**Minimum optical phonon frequency and density of crystals of space group Cmcm that contain oxygen**

For 10 crystals of space group Cmcm that contain oxygen, the minimum optical phonon frequency and density given here were computed at the SevenNet-0 level using SevenNet 0.13.0.

```
crystal  min. optical phonon at Γ (cm⁻¹)  density (g/cm³)
TaPO4                              113.7            6.775
TaCrO4                              88.7            6.190
CaRuO3                              93.9            5.456
BaPIO2                            -441.3            4.605
NbPO4                              127.7            4.494
Ti2AlO5                            118.1            3.774
AsPO4                             -260.0            3.708
BaSO4                               27.9            3.660
MnPO4                              112.4            3.658
VPO4                               139.8            3.572
```

No clear relation between the density and the minimum optical phonon frequency is apparent in this table. The densities range from 3.572 g/cm³ for VPO4 to 6.775 g/cm³ for TaPO4. Negative entries in the phonon frequency table should be read as imaginary frequencies, and they indicate that the structure is not stable in this form.